**A survey of crystals of space group P-6m2 by calculated formation energy, density and volume per atom**

The table below collects the calculated formation energy, density and volume per atom of 15 crystals of space group P-6m2, obtained with PBEsol in VASP. The mean atomic mass in the table is not a result of the calculations but follows from the formula.

```
crystal     formation energy (eV/atom)  density (g/cm³)  volume per atom (Å³)  mean atomic mass (u)
InAlSb2                          0.160            5.204                  30.7                    96
K6CO                             0.383            1.850                  29.5                    33
Ba2Sc2As2C                      −0.370            4.711                  26.5                    75
InNiSn2                         −0.092            7.758                  22.0                   103
Sc2V                             0.258            4.082                  19.1                    47
Lu2NiSi3                        −0.695            8.037                  17.0                    82
Nb4As2O                         −0.736            7.782                  16.4                    77
K2NbCuO4                        −1.641            4.022                  15.4                    37
Nb4P2O                          −0.951            6.941                  15.4                    64
Mn3Pt2Re3                       −0.181           17.471                  13.2                   139
ScTaMn4                         −0.216            9.527                  12.9                    74
Nb4N2O                          −1.001            7.957                  12.4                    59
TiCrAlC                         −0.471            4.744                  12.2                    35
Sc2GaInO6                       −2.634            5.141                  12.0                    37
Hf2NbMoN4                       −1.344           11.682                  10.7                    75
```

- Broadly, the volume per atom and the formation energy move in the same direction: the larger the one, the higher the other, with some exceptions.
- One exception is K2NbCuO4: its volume per atom is larger than that of TiCrAlC (15.4 Å³ against 12.2 Å³), yet its formation energy, −1.641 eV/atom, is lower than that of TiCrAlC, −0.471 eV/atom.
- The volume per atom ranges from 10.7 Å³ for Hf2NbMoN4 to 30.7 Å³ for InAlSb2.